**Crystals of space group P4mm, calculated density and minimum direct gap**

Calculations with rev-vdW-DF2 in VASP were performed for 11 crystals of space group P4mm, and the resulting density and minimum direct gap are collected in the table below.

| crystal | density (g/cm³) | minimum direct gap (eV) |
|---|---|---|
| CaSnO2 | 4.52 | 1.8 |
| MgZnSnO3 | 4.34 | 1.6 |
| Zn2GeSn3O6 | 5.34 | 1.7 |
| Mg2CdSnO4 | 4.99 | 1.0 |
| Zn4Te3Se | 5.74 | 0.5 |
| CdSn5O6 | 6.14 | 1.1 |
| Sn5PbO6 | 6.76 | 1.5 |
| SnPbO2 | 7.83 | 1.9 |
| Mg2CdPbO4 | 5.87 | 1.0 |
| BaTiO3 | 5.93 | 2.2 |
| MgSn2O3 | 4.77 | 1.7 |

Of the crystals listed, SnPbO2 has the highest density, at 7.83 g/cm³, and MgZnSnO3 the lowest, at 4.34 g/cm³. No consistent connection is found between the minimum direct gap and the density of the crystals listed.